The table lists density of states near the Fermi level and defect formation energy for 7 point defects in crystals that contain bismuth, calculated with PBEsol in Quantum ESPRESSO.

| crystal | crystal structure | defect | DOS within 0.4 eV of the Fermi level (states/eV per atom) | defect formation energy (eV) |
|---|---|---|---|---|
| La2BiO2 | I4/mmm | Bi vacancy, cell of 24 atoms | 0.217 | 1.4 |
| In3Bi2Sb | P3m1 | Bi vacancy (site 1 of 2), cell of 23 atoms | 0.286 | 1.7 |
| NaBi | P4/mmm | Bi interstitial, cell of 33 atoms | 0.386 | 2.0 |
| Na6TlBi | R-3m | Na vacancy (next to 1 Bi, 10 Na and 3 Tl), cell of 31 atoms | 0.412 | 0.4 |
| NaBi3 | P6_3/mmc | Bi vacancy, cell of 23 atoms | 0.456 | 0.4 |
| Hf3Ru3BiAs2 | P3 | As vacancy (next to 6 Hf and 3 Ru), cell of 26 atoms | 0.478 | 2.9 |
| In2Bi | P-6m2 | In vacancy (11-fold site), cell of 26 atoms | 0.485 | 0.5 |

Knowing the density of states near the Fermi level of a crystal in this table tells little about its defect formation energy. The density of states near the Fermi level hardly differs between the As vacancy in Hf3Ru3BiAs2 and the In vacancy in In2Bi, at 0.478 states/eV per atom and 0.485 states/eV per atom, while the defect formation energy is 2.9 eV for the As vacancy in Hf3Ru3BiAs2 and 0.5 eV for the In vacancy in In2Bi.

The defect energies are for neutral defects, with atoms exchanged with the pure elements.